## Band gaps in crystals that contain oxygen, calculated values

The table holds 6 crystals that contain oxygen. It lists their band gaps. Quantum ESPRESSO was used to compute these with PBEsol. The geometry of each crystal was first relaxed with r2SCAN. Unlike the other values, the mean atomic mass is not computed. It comes from the formula alone.

```
crystal           structure  mean atomic mass (u)  band gap (eV)
NaCNO                   R3m                    16           4.46
Al2O3                  C2/m                    20           4.64
MnCuO2                  P-1                    38           0.63
Y2Hf2O7               Fd-3m                    59           3.30
PbZrO3     cubic perovskite                    69           2.30
ZrNbPb2O6             Fm-3m                    69           0.00
```

- The band gap ranges from 0.00 eV to 4.64 eV. The low end is ZrNbPb2O6. The high end is Al2O3.
- Crystals with a higher mean atomic mass mostly have a smaller band gap. This is a tendency, not a strict rule.
- An exception: Al2O3 has a mean atomic mass of 20 u, above the 16 u of NaCNO. Its band gap, 4.64 eV, is larger than the 4.46 eV of NaCNO.